This table covers 11 point defects in crystals that contain silicon. The maximum gap near the Fermi level and maximum atomic spin moment shown for each were calculated with PBEsol, with VASP 6.6.1 as the code.

| crystal | crystal structure | defect | max. gap near the Fermi level (eV) | max. spin moment of an atom (μB) |
|---|---|---|---|---|
| MgZnSi2O6 | R3 | V-doped, cell of 40 atoms | 2.28 | 0.949 |
| SiGeN2O | P2_1 | 25% B | 3.46 | 0.220 |
| Si2GeN4 | Cc | N vacancy (site 1 of 4), cell of 27 atoms | 1.09 | 0.132 |
| Mg2SiO4 | P-3m1 | 6.25% N | 2.98 | 0.509 |
| ZnCu2SiS4 | Pmn2_1 | In-doped, cell of 32 atoms | 0.56 | 0.233 |
| Si2GeO6 | C2 | 12.5% Al | 4.43 | 0.168 |
| Sc2Si2O7 | Fd-3m | Cd-doped, cell of 44 atoms | 3.71 | 0.078 |
| TiSiC2 | P3m1 | N-doped, −1.5% biaxial strain in the (0001) plane, cell of 32 atoms | 0.94 | 0.117 |
| SiO2 | C222_1 | 12.5% As | 2.23 | 0.398 |
| Si5GeN8 | I-4 | Si vacancy (site 1 of 2), cell of 27 atoms | 2.97 | 0.476 |
| SiGeO4 | C222_1 | Ag-doped, cell of 24 atoms | 1.74 | 0.181 |

For this set of crystals, knowing the maximum gap near the Fermi level tells us little about the maximum atomic spin moment. If we take only the 7 crystals that contain oxygen, the mean maximum gap near the Fermi level is 2.98 eV. For the rest it is 1.39 eV. Of all the crystals listed, Si2GeO6 with 12.5% Al has the largest maximum gap near the Fermi level at 4.43 eV, while In-doped ZnCu2SiS4 has the smallest at 0.56 eV.